## Shear modulus and transverse speed of sound for crystals that contain scandium

This table holds shear modulus and transverse speed of sound of 13 crystals that contain scandium, all worked out by calculation in SevenNet with SevenNet-l3i5.

| crystal | structure | shear modulus (GPa) | transverse speed of sound (km/s) |
|---|---|---|---|
| BaSrScTaO6 | F-43m | 87 | 3.657 |
| Sc4AlGa3In2N10 | Cm | 81 | 3.698 |
| ScTaO4 | Pnc2 | 67 | 3.168 |
| Sc2GaN3 | P-3m1 | 79 | 3.934 |
| BaSc2Si2O8 | P-3 | 23 | 2.745 |
| La2ScS3 | Immm | 34 | 2.572 |
| ScGa3O6 | R3 | 73 | 3.647 |
| YSc2N3 | P2/m | 121 | 5.023 |
| YScGaInN4 | P2/m | 67 | 3.272 |
| ScInO3 | R-3c | 52 | 3.101 |
| YScTa2O8 | C2 | 59 | 2.866 |
| Sc2AlGaAs4 | Amm2 | 7 | 1.319 |
| LuScAl2O6 | P3m1 | 48 | 3.049 |

The lowest transverse speed of sound is that of Sc2AlGaAs4, 1.319 km/s. The highest is that of YSc2N3, 5.023 km/s. A higher transverse speed of sound tends to go with a higher shear modulus, though not in every case. Not every pair follows the tendency. Sc2GaN3 has a higher transverse speed of sound than BaSrScTaO6 (3.934 km/s and 3.657 km/s), but its shear modulus is lower (79 GPa and 87 GPa).